# Table of minimum direct gap and effective electron mass for crystals of three elements

The minimum direct gap and effective electron mass given here for 10 crystals of three elements are results of mBJ calculations run in VASP 6.6.1. Before these calculations, the structures were relaxed with PBE. The mean atomic mass follows from the chemical formula alone.

```
crystal   structure  mean atomic mass (u)  minimum direct gap (eV)  electron mass (mₑ)
KNbSe3          R3m                  73.8                     0.94                 0.4
Hf3Si3N8        P-6                  52.3                     3.31                 0.5
ZnHgS2         P3m1                  82.5                     1.59                 0.2
Al7GaN8        P3m1                  23.2                     4.38                 0.4
YAlN2          P3m1                  36.0                     3.56                 0.3
GeSn3O8        Pmmm                  46.4                     2.04                 0.2
Al2SiO5        Pnnm                  20.3                     7.12                 0.5
HfSi3C4        P3m1                  38.8                     1.58                 0.5
ZnCdTe2        P3m1                 108.2                     1.81                 0.2
ZnSnO3         Ibam                  46.4                     3.26                 0.4
```

- Al2SiO5 has the largest minimum direct gap in the set, 7.12 eV, while KNbSe3 has the smallest minimum direct gap, 0.94 eV.
- Crystals with a larger minimum direct gap tend to have a lower mean atomic mass.
- Compared with HfSi3C4, Hf3Si3N8 goes against the tendency. Its minimum direct gap is larger (3.31 eV against 1.58 eV), but its mean atomic mass is higher (52.3 u against 38.8 u).
- Another exception concerns ZnCdTe2 and KNbSe3. The minimum direct gap of ZnCdTe2 is larger (1.81 eV against 0.94 eV), but its mean atomic mass is higher (108.2 u against 73.8 u for KNbSe3).
- With a minimum direct gap of 1.59 eV, ZnHgS2 is close to HfSi3C4 at 1.58 eV. The mean atomic mass of ZnHgS2, 82.5 u, differs clearly from the 38.8 u of HfSi3C4.